**Crystals that contain protactinium and their calculated mean nearest-neighbour distance and density of states near the Fermi level**

We used the unnamed code with r2SCAN to calculate the mean nearest-neighbour distance and density of states near the Fermi level of 7 crystals that contain protactinium, and the table summarizes what came out.

```
crystal     structure  mean nearest-neighbour distance (Å)  DOS within 0.2 eV of the Fermi level (states/eV per atom)
PaC2           I4/mmm                               1.6959                                                       0.76
PaN          wurtzite                               2.2107                                                       1.18
PaN         rock salt                               2.4732                                                       0.58
PaN         NiAs type                               2.4877                                                       0.95
PaC         rock salt                               2.5437                                                       0.78
PaSO     half-Heusler                               2.6100                                                       1.10
PaIr3      Cu3Au type                               2.8731                                                       0.44
```

Within this table, the density of states near the Fermi level and the mean nearest-neighbour distance show no clear relation to each other.